Calculations with AK13 in VASP 6.6.1 gave the band gap and electronic permittivity of the 10 crystals of four elements listed here. Structural relaxation had been carried out earlier with a different method, PBEsol. Unlike the other columns, the mean atomic mass was derived from the formula rather than calculated.

| crystal | band gap (eV) | mean atomic mass (u) | electronic relative permittivity |
|---|---|---|---|
| YAl2InN4 (P3m1) | 2.26 | 39.2 | 5.25 |
| Li3AlGa2O6 (C2/m) | 5.78 | 23.6 | 3.12 |
| Al2InBN4 (P3m1) | 1.65 | 29.5 | 5.28 |
| Ba2ZrTiO6 (Fm-3m) | 2.90 | 51.0 | 5.15 |
| Li3Al2GaO6 (C2/m) | 6.56 | 20.0 | 2.96 |
| Ba2TiSnO6 (Fm-3m) | 3.31 | 53.7 | 4.81 |
| Ba2HfTiO6 (Fm-3m) | 2.99 | 59.7 | 4.97 |
| ScAl2InN4 (P3m1) | 2.37 | 33.7 | 5.16 |
| Ba2TiPbO6 (Fm-3m) | 1.84 | 62.6 | 5.58 |
| Al2GaInN4 (P3m1) | 1.89 | 36.8 | 5.01 |

The highest electronic permittivity was calculated for Ba2TiPbO6, at 5.58, and the lowest electronic permittivity for Li3Al2GaO6, at 2.96. The table showed a tendency for crystals of higher electronic permittivity to have a smaller band gap. The tendency did not hold for ScAl2InN4 and Al2GaInN4. With a higher electronic permittivity (5.16 against 5.01), ScAl2InN4 nevertheless had the larger band gap of the two (2.37 eV against 1.89 eV). Taken separately, the 3 crystals that contain gallium averaged 3.70 in electronic permittivity, while the others averaged 5.17.